**Crystals of space group I4/m: band gap, formation energy and volume per atom**

This table covers 19 crystals of space group I4/m. For each crystal it gives the band gap, formation energy and volume per atom. The values come from calculations with PBEsol in VASP.

| crystal | band gap (eV) | formation energy (eV/atom) | volume per atom (Å³) |
|---|---|---|---|
| Ca2ScPO6 | 4.2 | -3.010 | 10.4 |
| Lu2ScAlO6 | 3.6 | -3.345 | 10.9 |
| Sr4CaO5 | 3.2 | -2.860 | 16.3 |
| Sr2LaNbO6 | 3.1 | -3.099 | 14.9 |
| Sr2ScNbO6 | 3.1 | -3.256 | 12.9 |
| Sr2TiSnO6 | 3.0 | -2.810 | 12.5 |
| Ca2ZrTiO6 | 2.9 | -3.302 | 12.0 |
| Ca2TaBiO6 | 2.4 | -2.539 | 14.0 |
| Sr2CaMoO6 | 2.3 | -2.790 | 13.6 |
| ZrTiPb2O6 | 2.0 | -2.479 | 13.0 |
| Sr2GaSbO6 | 1.6 | -2.350 | 12.2 |
| SnPbO3 | 1.4 | -1.429 | 17.0 |
| Sr2ScVO6 | 1.4 | -3.088 | 12.1 |
| ZnAl2GeO6 | 1.0 | -1.639 | 10.7 |
| ThIn4C4 | 0.2 | 0.720 | 16.0 |
| La2AlRuO6 | 0.0 | -2.808 | 11.4 |
| VAu4 | 0.0 | -0.015 | 16.3 |
| Li4MoH4 | 0.0 | -0.141 | 9.4 |
| Ba2CuTeSe6 | 0.0 | -0.839 | 27.6 |

Crystals with a larger band gap mostly have a lower formation energy. The tendency does not hold for SnPbO3 and La2AlRuO6. The band gap of SnPbO3 is 1.4 eV, that of La2AlRuO6 is 0.0 eV. The formation energy of SnPbO3 is -1.429 eV/atom, that of La2AlRuO6 is -2.808 eV/atom, so it is higher for SnPbO3.